## Table of formation energy, density and mean nearest-neighbour distance for crystals that contain carbon

The table lists formation energy, density and mean nearest-neighbour distance for 8 crystals that contain carbon. I calculated every value with PBE, running VASP.

```
crystal    structure  formation energy (eV/atom)  density (g/cm³)  mean nearest-neighbour distance (Å)
ZrHf4CN4         R3m                     -1.6201             12.1                                2.266
SnCO4            I-4                     -1.1969              4.1                                1.504
Ta3Nb3C5N         Pm                     -0.3445             10.3                                2.143
Al3C2F         P-4m2                     -0.2906              3.1                                2.135
TiZnCS           R3m                     -0.1405              3.9                                2.041
Ge3Sn8C3          Cm                      0.7131              5.9                                2.334
In2CN         P4/mmm                      0.9075              7.8                                2.382
GePb3C2         P2_1                      1.1434              8.5                                2.409
```

In terms of formation energy, the range runs from -1.6201 eV/atom for ZrHf4CN4 up to 1.1434 eV/atom for GePb3C2. There is a tendency for a larger mean nearest-neighbour distance to come with a higher formation energy. ZrHf4CN4 doesn't follow this. Its mean nearest-neighbour distance is larger than that of TiZnCS (2.266 Å against 2.041 Å), yet its formation energy, -1.6201 eV/atom, is lower than the -0.1405 eV/atom of TiZnCS.